The table covers 7 crystals that contain aluminium. Its columns give the maximum zone-centre phonon frequency without LO shift, mean nearest-neighbour distance, minimum direct gap and minimum optical phonon frequency, as calculated with PBE in Quantum ESPRESSO 7.5.

| crystal | structure | max. phonon at Γ, no LO shift (cm⁻¹) | mean nearest-neighbour distance (Å) | minimum direct gap (eV) | min. optical phonon at Γ (cm⁻¹) |
|---|---|---|---|---|---|
| AlInO3 | Cc | 777.82 | 1.84 | 2.33 | 100 |
| Al2GaAs2P | Imm2 | 414.28 | 2.42 | 1.52 | 95 |
| Al4AsP3 | Amm2 | 417.92 | 2.40 | 1.47 | 87 |
| YAl3N4 | P3m1 | 791.30 | 1.94 | 2.65 | 77 |
| Al2SbP | P3m1 | 402.05 | 2.47 | 0.21 | 69 |
| AlCl3 | P321 | 374.04 | 2.36 | 2.64 | 42 |
| LiAlO2 | P6_3/mmc | 956.16 | 1.81 | 3.92 | -223 |

Crystals with a larger mean nearest-neighbour distance mostly have a smaller minimum direct gap. Al2GaAs2P goes against this tendency when set beside Al4AsP3. Its mean nearest-neighbour distance is larger (2.42 Å against 2.40 Å). Its minimum direct gap is larger (1.52 eV against 1.47 eV). The minimum direct gap ranges from 0.21 eV for Al2SbP to 3.92 eV for LiAlO2. Averaged over the 3 crystals that contain phosphorus, the minimum direct gap is 1.07 eV. Averaged over the others, it is 2.88 eV.

The table lists imaginary phonon frequencies as negative numbers. A structure with such a frequency is not stable in the form shown.